For 8 crystals that contain manganese we calculated degree of spin polarisation near the Fermi level and volume per atom with PBE, using Quantum ESPRESSO, and collected the results in the table.

| crystal | structure | degree of spin polarisation (%) | volume per atom (Å³) |
|---|---|---|---|
| MnNi2Sb | Heusler | 10.92 | 14.0 |
| MnCoTeSe | P3m1 | 33.07 | 18.8 |
| MnBC | P-6m2 | 42.69 | 8.2 |
| MnAlAu2 | Heusler | 28.13 | 16.3 |
| Sc2MnFeO6 | R3 | 100.00 | 10.9 |
| MnGaCo2 | Heusler | 60.56 | 11.6 |
| CsMn2B2 | I4/mmm | 16.33 | 19.7 |
| MnBiO3 | P4mm | 81.85 | 12.6 |

For the degree of spin polarisation near the Fermi level, the two ends of the table are MnNi2Sb at 10.92 % and Sc2MnFeO6 at 100.00 %. There is a tendency for the degree of spin polarisation near the Fermi level to be lower in crystals whose volume per atom is larger. An exception appears with MnCoTeSe (volume per atom 18.8 Å³, degree of spin polarisation near the Fermi level 33.07 %) and MnNi2Sb (volume per atom 14.0 Å³, degree of spin polarisation near the Fermi level 10.92 %): the crystal with the larger volume per atom, MnCoTeSe, has the higher degree of spin polarisation near the Fermi level.